## Distance to the site's neighbours, maximum atomic spin moment and gap between filled and empty levels for a set of point defects in crystals that contain tin

The table lists the distance to the site's neighbours, maximum atomic spin moment and gap between filled and empty levels of 13 point defects in crystals that contain tin. All values were calculated with r2SCAN in the unnamed code.

```
crystal    crystal structure                      defect  mean distance to neighbours (Å)  max. spin moment of an atom (μB)  gap between filled and empty levels (eV)
Al4SnO8                 C2/m   N-doped, cell of 39 atoms                             2.01                              0.53                                      1.38
Ge2SnO6                   C2  Ag-doped, cell of 36 atoms                             2.01                              0.32                                      0.87
SrSnO3                  Imma                     4.17% P                             2.36                              0.46                                      0.78
Ca2SnO4                 Pbam   P-doped, cell of 28 atoms                             2.60                              0.52                                      0.72
PtSn3SeS7                R3m  As-doped, cell of 48 atoms                             2.68                              0.33                                      0.41
SnO2                P4_2/mnm  As-doped, cell of 24 atoms                             2.44                              0.45                                      0.32
BeAg2SnS4                I-4   V-doped, cell of 32 atoms                             2.24                              1.06                                      0.28
Cu2ZnSnS4             Pmn2_1  Cl-doped, cell of 32 atoms                             2.60                              0.17                                      0.13
SnS2                   Fd-3m  Ir-doped, cell of 24 atoms                             2.38                              0.35                                      0.02
SiSn6O8                F-43m                    8.33% Bi                             2.17                              0.13                                      0.00
CdSnO3                   R-3  Bi-doped, cell of 40 atoms                             2.23                              0.14                                      0.00
Si3SnC4                P-43m  Al-doped, cell of 64 atoms                             1.99                              0.04                                      0.00
MgSnO3                   R-3  Li-doped, cell of 40 atoms                             2.22                              0.14                                      0.00
```

In most cases, the maximum atomic spin moment is larger where the gap between filled and empty levels is larger. This is a tendency, not a rule. Compare Ag-doped Ge2SnO6 and V-doped BeAg2SnS4. Ag-doped Ge2SnO6 has the larger gap between filled and empty levels, 0.87 eV against 0.28 eV. But its maximum atomic spin moment is smaller, 0.32 μB against 1.06 μB.